Here are 17 point defects in crystals that contain oxygen with their distance to the site's neighbours, maximum atomic spin moment and change in volume per atom, calculated with PBEsol using Quantum ESPRESSO.

```
crystal    crystal structure                                            defect  mean distance to neighbours (Å)  max. spin moment of an atom (μB)  change in volume (%)
Fe3PO7                   R3m                                           7.14% F                           2.0942                              3.67                  −1.8
BiFeO3                   R3c                        Pb-doped, cell of 30 atoms                           2.5366                              3.42                  −1.2
ZrCrO3                  Pnma                                           8.33% N                           2.0354                              2.75                  −5.8
Ba2LaRuO6                R-3                                            25% Ir                           1.9583                              1.47                   0.1
Na3BiO4                 Cmmm  6.25% N, −0.8% biaxial strain in the (001) plane                           2.3841                              0.67                   0.2
Sc2O3                  P-3m1                                           5.56% N                           2.3870                              0.61                   0.3
HfO2                P2_12_12                                           12.5% N                           2.1743                              0.60                   1.3
MgZnO2                  P3m1                        Cu-doped, cell of 36 atoms                           1.9852                              0.59                  −0.2
TiO2                  P6_222                                           16.7% N                           1.8765                              0.56                   2.3
ZrHfTi2O8                 Pm                         N-doped, cell of 24 atoms                           1.9625                              0.55                   1.1
TiSiO4                  P2/c                                           12.5% N                           1.8921                              0.54                   1.5
Si3GeO8                 C2/m                                           4.17% N                           1.8269                              0.53                   0.6
SrTiO3      cubic perovskite                                           4.17% N                           1.9530                              0.44                   0.5
Zn2CdO3               P6_3mc                        As-doped, cell of 36 atoms                           2.4960                              0.26                   2.9
Al3GaO6                   R3                        Ge-doped, cell of 40 atoms                           2.0802                              0.20                   1.1
SiO2                  P6_322                                            25% Sb                           1.9892                              0.13                  12.8
Mg2SiO4               spinel                                            25% Ga                           1.8582                              0.13                   3.0
```

Crystals with a larger change in volume per atom mostly have a smaller maximum atomic spin moment, though not in every case. HfO2 with 12.5% N and SrTiO3 with 4.17% N go the other way. The change in volume per atom is 1.3 % for HfO2 with 12.5% N and 0.5 % for SrTiO3 with 4.17% N, so larger for HfO2 with 12.5% N, but the maximum atomic spin moment of HfO2 with 12.5% N is larger, 0.60 μB against 0.44 μB.